Below we give the band gaps for 7 crystals of space group P6_3/mmc, as calculated with LDA in SIESTA. A preceding relaxation with PBEsol provides the crystal structures used here. We obtain the mean atomic mass from the chemical formula, not from the calculations.

| crystal | band gap (eV) | mean atomic mass (u) |
|---|---|---|
| Mn3Ir | 0.00 | 89.26 |
| Ti3Ta2Si | 0.00 | 88.93 |
| Ti2VC2 | 0.00 | 34.14 |
| KLiSe2 | 0.63 | 51.00 |
| LiNbS2 | 0.65 | 40.99 |
| KLiS2 | 1.51 | 27.54 |
| KLiO2 | 2.43 | 19.51 |

The band gap drops steadily through KLiO2 2.43 eV, KLiS2 1.51 eV, KLiSe2 0.63 eV, where a single element descends its group. A higher mean atomic mass mostly goes with a smaller band gap in this set. The trend does not hold for KLiSe2 and Ti2VC2. Although the mean atomic mass of KLiSe2 is higher (51.00 u against 34.14 u), its band gap is larger (0.63 eV against 0.00 eV). Averaged over the 3 crystals that contain potassium, the band gap is 1.52 eV. The other crystals give a mean of 0.16 eV.